# Computed work function and density of states near the Fermi level, films with (100) faces

Entries: 17 films with (100) faces. Columns: work function and density of states near the Fermi level, as calculated with optB86b-vdW in VASP 6.6.1. The crystal structures had been relaxed with PBEsol before these calculations.

| crystal | crystal structure | film | work function (eV) | DOS within 0.2 eV of the Fermi level (states/eV per atom) |
|---|---|---|---|---|
| HfPtGe2(100) | Pmn2_1 | 7.6 Å | 4.537 | 0.563 |
| ZrCuSiAs(100) | P4/nmm | 7.3 Å | 4.705 | 0.514 |
| TaGa3(100) | – | 10 Å, Ga at the surface | 4.609 | 0.435 |
| NiPtGe2(100) | Pmn2_1 | 7.2 Å | 4.846 | 0.472 |
| Ir2SeO3(100) | – | 9 Å, Se at the surface | 5.092 | 0.616 |
| PtSi(100) | Pnma | 11.2 Å | 5.143 | 0.284 |
| ZrNiSi2(100) | Pmn2_1 | 7.7 Å | 4.168 | 0.343 |
| WMo(100) | Cmmm | 9.4 Å | 4.290 | 0.999 |
| MgMnGe(100) | P4/nmm | 9.6 Å | 4.397 | 0.695 |
| MnAlGe(100) | P4/nmm | 5.8 Å | 4.699 | 0.764 |
| LaCoSi(100) | P4/nmm | 10.0 Å | 3.121 | 0.566 |
| CdAg3(100) | Pnnm | 10.0 Å | 4.578 | 0.387 |
| BaMgCdGe2(100) | – | 9 Å, Cd at the surface | 3.522 | 0.391 |
| NbAsP(100) | – | 8 Å, As at the surface | 3.925 | 0.430 |
| IrO2(100) | rutile | 17.9 Å | 6.272 | 0.663 |
| NbGa3(100) | I4/mmm | 9.4 Å | 4.606 | 0.484 |
| Sn(100) | I4_1/amd | 8.7 Å | 4.322 | 0.567 |

The density of states near the Fermi level is highest for WMo(100) and lowest for PtSi(100), at 0.999 states/eV per atom and 0.284 states/eV per atom. In this set, the work function does not follow the density of states near the Fermi level in any clear way.